# Computed density and volume per atom for a set of crystals that contain yttrium

Calculated values of the density and volume per atom are presented for 13 crystals that contain yttrium. The calculations were carried out with GPAW at the SCAN level. Unlike the other columns, the mean atomic mass is determined by the formula and not by calculation.

| crystal | structure | density (g/cm³) | mean atomic mass (u) | volume per atom (Å³) |
|---|---|---|---|---|
| YNbO4 | P-4m2 | 5.97 | 40.97 | 11.39 |
| YTl3 | Cu3Au type | 11.28 | 175.51 | 25.84 |
| YP6 | Pm-3m | 2.54 | 39.25 | 25.64 |
| LiY2Pt | Heusler | 7.34 | 94.96 | 21.48 |
| YAgTeS | Pmm2 | 5.78 | 89.11 | 25.60 |
| YMg2SbC | P4/mmm | 4.64 | 54.26 | 19.43 |
| YAl2Si2 | P-3m1 | 3.32 | 39.81 | 19.93 |
| YMg2PC | P4mm | 3.29 | 36.10 | 18.25 |
| YAl2 | cubic Laves | 3.92 | 47.62 | 20.17 |
| YAu | CsCl type | 10.51 | 142.94 | 22.57 |
| YSb | rock salt | 5.93 | 105.33 | 29.48 |
| YBi | rock salt | 8.00 | 148.94 | 30.93 |
| YSe | rock salt | 5.86 | 83.94 | 23.78 |

The highest density in the table belongs to YTl3 (11.28 g/cm³), and the lowest to YP6 (2.54 g/cm³). On the whole, the data show a positive tendency, with a higher density mostly found alongside a higher mean atomic mass. Comparing YAgTeS with YNbO4 illustrates a departure from the trend. With a mean atomic mass of 89.11 u against 40.97 u, YAgTeS might be expected to follow the pattern, yet its density of 5.78 g/cm³ is lower than the 5.97 g/cm³ found for YNbO4. The lower density of YAgTeS relative to YNbO4, despite its heavier atoms, arises entirely from its larger volume per atom (25.60 Å³ against 11.39 Å³).